This table covers 8 crystals of three elements. Their band gap and effective hole mass were obtained from calculations with r2SCAN in the unnamed code. All structures had been relaxed with PBE prior to the calculations reported here. Mean atomic masses in the table follow from the formulas and are not outputs of the calculations.

| crystal | structure | mean atomic mass (u) | band gap (eV) | hole mass (mₑ) |
|---|---|---|---|---|
| YSc7N8 | C2/m | 32.2 | 0.4 | 0.354 |
| Zn3CdO4 | Pm | 46.6 | 0.7 | 0.425 |
| GaIn4P5 | R3m | 68.4 | 0.7 | 0.163 |
| LiAuO | Fddd | 73.3 | 0.9 | 0.402 |
| InPO3 | R32 | 38.8 | 1.2 | 1.084 |
| TaFeO4 | I-4m2 | 50.1 | 2.0 | 1.804 |
| V2Tl4O7 | P-3m1 | 79.3 | 2.8 | 0.718 |
| CaGe2O5 | P-1 | 33.2 | 3.0 | 2.683 |

The effective hole mass is largest for CaGe2O5, with 2.683 mₑ, and smallest for GaIn4P5, with 0.163 mₑ. In most pairs of crystals, the one whose effective hole mass is larger also has the larger band gap. Take YSc7N8 and GaIn4P5. The effective hole mass of YSc7N8 is larger, 0.354 mₑ against 0.163 mₑ, but its band gap, 0.4 eV, is smaller than that of GaIn4P5, 0.7 eV.